# Density of states near the Fermi level and distance to the site's neighbours of point defects in crystals that contain silicon

Using the unnamed code with PBE, we obtained the density of states near the Fermi level and distance to the site's neighbours of 9 point defects in crystals that contain silicon, listed in the table below.

| crystal | crystal structure | defect | DOS within 0.4 eV of the Fermi level (states/eV per atom) | mean distance to neighbours (Å) |
|---|---|---|---|---|
| Si9Sn5 | R3m | B-doped, cell of 42 atoms | 0.09 | 2.24 |
| Si5C | C2/m | 2.5% B | 0.10 | 1.77 |
| W2MoSi6 | Fmmm | Cr-doped, cell of 27 atoms | 0.15 | 2.58 |
| Pt8Si5Ge3 | Pm | Ga-doped, cell of 32 atoms | 0.26 | 2.71 |
| LiRh2Si2 | P4/mbm | In-doped, cell of 30 atoms | 0.27 | 2.73 |
| ZrCuSi2 | P4/nmm | Ge-doped, −1% biaxial strain in the (001) plane, cell of 32 atoms | 0.34 | 2.48 |
| TiSi2 | Fddd | 4.17% Sb, +2.4% biaxial strain in the (001) plane | 0.35 | 2.81 |
| TiSi | Pnma | Sb-doped, cell of 32 atoms | 0.44 | 2.71 |
| Co3RuSi4 | R3 | 6.25% Bi | 0.51 | 2.75 |

TiSi2 with 4.17% Sb reaches the largest distance to the site's neighbours in the table (2.81 Å), while Si5C with 2.5% B has the smallest (1.77 Å). The density of states near the Fermi level and the distance to the site's neighbours tend to move together. Where the density of states near the Fermi level is higher, the distance to the site's neighbours is mostly larger too. An exception appears between Ge-doped ZrCuSi2 (density of states near the Fermi level 0.34 states/eV per atom, distance to the site's neighbours 2.48 Å) and Ga-doped Pt8Si5Ge3 (density of states near the Fermi level 0.26 states/eV per atom, distance to the site's neighbours 2.71 Å). The density of states near the Fermi level is higher for Ge-doped ZrCuSi2, but its distance to the site's neighbours is smaller.